Crystals of space group R3 that contain oxygen: elastic constant C44, density and elastic constant C33

Calculated values of elastic constant C44, density and elastic constant C33 follow for 7 crystals of space group R3 that contain oxygen. Method: PET-OMat-S. Program: UPET. Caveat: a calculated result does not mean the crystal can be made. Some of these crystals exist only on paper.

```
crystal    C44 (GPa)  density (g/cm³)  C33 (GPa)
Li2TaPO6         160            5.877        351
Li2TaAsO6        143            6.168        318
TiMnAl2O6         79            4.229        309
Li2TaSbO6        133            6.377        286
VCuGe2O6          51            5.680        253
Li2IrOsO6         95            8.142        230
LaRuBi2O6         27            8.141        110
```

The trend is positive. Crystals whose elastic constant C33 is higher usually show a higher elastic constant C44. TiMnAl2O6 and Li2TaSbO6 go against this. TiMnAl2O6 has the higher elastic constant C33 (309 GPa against 286 GPa), yet its elastic constant C44 is lower: 79 GPa against 133 GPa.

Going down the group, with all else fixed, the elastic constant C44 drops steadily: Li2TaPO6 160 GPa, Li2TaAsO6 143 GPa, Li2TaSbO6 133 GPa. For crystals that contain tantalum (3 of them), the average elastic constant C44 is 145 GPa. For the others it is 63 GPa.